For 11 crystals that contain yttrium we compute the effective electron mass and minimum direct gap with PBEsol in FLEUR. The table gives the values. Before these calculations, we relax the crystal structures with PBE. The column for the mean atomic mass follows from each formula and needs no calculation.

| crystal | structure | electron mass (mₑ) | mean atomic mass (u) | minimum direct gap (eV) |
|---|---|---|---|---|
| Cs2NaYCl6 | Fm-3m | 1.62 | 59.0 | 5.010 |
| LaYAl2O6 | R32 | 1.30 | 37.8 | 4.522 |
| Y2O3 | R-3c | 0.48 | 45.2 | 4.485 |
| YAlO3 | R32 | 0.46 | 32.8 | 4.141 |
| YAlO3 | cubic perovskite | 0.46 | 32.8 | 3.373 |
| Cs2RbYCl6 | Fm-3m | 0.44 | 65.3 | 4.831 |
| Y2InN3 | P-3m1 | 0.28 | 55.8 | 0.886 |
| YSc2InN4 | P2/m | 0.28 | 43.7 | 0.741 |
| YAl2InN4 | Cmmm | 0.15 | 39.2 | 1.259 |
| YIn2N3 | P-3m1 | 0.11 | 60.1 | 0.748 |
| YAlN2 | P4/mmm | 0.07 | 36.0 | 0.318 |

In most cases a larger effective electron mass comes with a larger minimum direct gap. Y2O3 departs from this tendency. Its effective electron mass is larger than that of Cs2RbYCl6 (0.48 mₑ against 0.44 mₑ), but its minimum direct gap is smaller (4.485 eV against 4.831 eV). Cs2NaYCl6 gives the largest minimum direct gap, 5.010 eV. At the other end, YAlN2 gives 0.318 eV. For the 5 crystals that contain nitrogen, the mean minimum direct gap is 0.790 eV, compared with 4.394 eV for the rest.